## Results for crystals of space group R-3m: minimum direct gap and mean nearest-neighbour distance

The table below lists the minimum direct gap and mean nearest-neighbour distance of 12 crystals of space group R-3m, which I calculated with r2SCAN+rVV10 in the unnamed plane-wave code. The mean atomic mass is taken from the formula, so it is not a calculated result like the rest of the table.

```
crystal,minimum direct gap (eV),mean atomic mass (u),mean nearest-neighbour distance (Å)
PbBi2Te4,0.83,162,3.1306
Bi2Te2Se,0.51,150,3.0533
CdI2,2.86,122,2.9950
Y2GeI2,0.78,101,2.9924
As2Te2Se,0.65,97,2.8032
CdCl2,4.33,61,2.6375
Tl2O,0.92,142,2.5238
Cs2Pb2O3,1.48,104,2.4557
ZnCl2,5.02,45,2.4539
AlIn3N4,1.37,53,2.2300
NaCoO2,1.88,28,2.0201
GaAgO2,2.34,52,2.0139
```

Where the mean nearest-neighbour distance is larger, the mean atomic mass is mostly higher as well. I would point to Y2GeI2 and Tl2O as a case that goes against this. Although Y2GeI2 has the larger mean nearest-neighbour distance (2.9924 Å, compared with 2.5238 Å), its mean atomic mass (101 u) is lower than that of Tl2O (142 u). Another exception I want to point out is As2Te2Se against Cs2Pb2O3: As2Te2Se has the larger mean nearest-neighbour distance (2.8032 Å versus 2.4557 Å), but its mean atomic mass of 97 u is lower than the 104 u of Cs2Pb2O3. I find the largest mean nearest-neighbour distance for PbBi2Te4, at 3.1306 Å, and the smallest for GaAgO2, at 2.0139 Å.